**Minimum direct gaps for a set of crystals that contain tellurium**

We used FLEUR MaX-R8.1 with LDA (VWN) to calculate the minimum direct gaps of 16 crystals that contain tellurium. The table shows the values. Before these calculations, the structures were relaxed with rev-vdW-DF2. The column for mean atomic mass is derived from the formula alone.

| crystal | structure | mean atomic mass (u) | minimum direct gap (eV) |
|---|---|---|---|
| Ge4TeSeS2 | Pm | 70 | 0.70 |
| Mo2TeSeS2 | P3m1 | 77 | 1.20 |
| SbTeCl | P6_3mc | 95 | 0.81 |
| Sc2Ge2Te5 | P-3m1 | 97 | 0.80 |
| GeTe | Cmcm | 100 | 0.62 |
| MoTeSe | P-6m2 | 101 | 0.61 |
| MoTeSe | P6_3mc | 101 | 1.23 |
| Sc2SnTe4 | R-3m | 103 | 0.68 |
| GeSb2Te3Se | R3m | 111 | 0.36 |
| BiTeCl | P6_3mc | 124 | 1.10 |
| WTeSe | P-6m2 | 130 | 0.65 |
| GeBi2Sb2Te7 | P3m1 | 136 | 0.22 |
| SnBiSbTe4 | R3m | 137 | 0.19 |
| Pb4TeSeS2 | Pm | 137 | 0.33 |
| Pb4TeSe2S | Pm | 143 | 0.24 |
| PbBi2Te4 | R-3m | 162 | 0.40 |

In general, a higher mean atomic mass goes with a smaller minimum direct gap, with some exceptions. Compare MoTeSe (P6_3mc) and Ge4TeSeS2. The mean atomic mass is 101 u for MoTeSe (P6_3mc) and 70 u for Ge4TeSeS2. The minimum direct gap of MoTeSe (P6_3mc), 1.23 eV, is nevertheless larger than that of Ge4TeSeS2, 0.70 eV.